What you see in the table are the Poisson's ratio and elastic constant C33 of 9 crystals of space group P3m1, calculated with GFN1-xTB using tblite 0.8.0.

| crystal | Poisson's ratio | C33 (GPa) |
|---|---|---|
| Ga2AsP | 0.2750 | 133.0 |
| Ga4SbAs2P | 0.3215 | 126.2 |
| Ga5BAs6 | 0.3089 | 130.6 |
| AlB3AsP3 | 0.2321 | 313.1 |
| Al3GaIn2P6 | 0.3031 | 144.3 |
| AlB5As2P4 | 0.2269 | 316.9 |
| Al2Ga4As5P | 0.2885 | 121.7 |
| Al5InP6 | 0.3039 | 131.8 |
| GaInP2 | 0.3010 | 147.9 |

As a rough pattern, crystals with a higher elastic constant C33 tend to have a lower Poisson's ratio, though not every pair follows it. One pair that breaks the pattern is Al5InP6 and Al2Ga4As5P. The elastic constant C33 of Al5InP6 is 131.8 GPa and that of Al2Ga4As5P is 121.7 GPa, yet the Poisson's ratio of Al5InP6, 0.3039, is higher than the 0.2885 of Al2Ga4As5P.

If you scan the Poisson's ratio column, the top value belongs to Ga4SbAs2P with 0.3215 and the bottom value to AlB5As2P4 with 0.2269. If we split the table, the 6 crystals that contain gallium average 0.2997 in Poisson's ratio, and the others average 0.2543.